## Calculated density of states near the Fermi level and net spin moment per atom of crystals of space group Pm-3m

Listed below are 6 crystals of space group Pm-3m with their density of states near the Fermi level and net spin moment per atom. All values were computed with LDA (VWN) using FLEUR MaX-R8.1. The geometries were taken from a prior relaxation with PBE.

```
crystal	DOS within 0.2 eV of the Fermi level (states/eV per atom)	net moment per atom (μB)
HgRu3C	1.355	0.00
Mn3AsC	0.989	0.53
Mn3GeC	0.695	0.57
Fe3HgC	1.155	0.88
Fe4C	1.052	1.58
Fe3RhN	1.122	1.63
```

The data show no systematic dependence of net spin moment per atom on density of states near the Fermi level. The net spin moment per atom ranges from 0.00 μB for HgRu3C to 1.63 μB for Fe3RhN.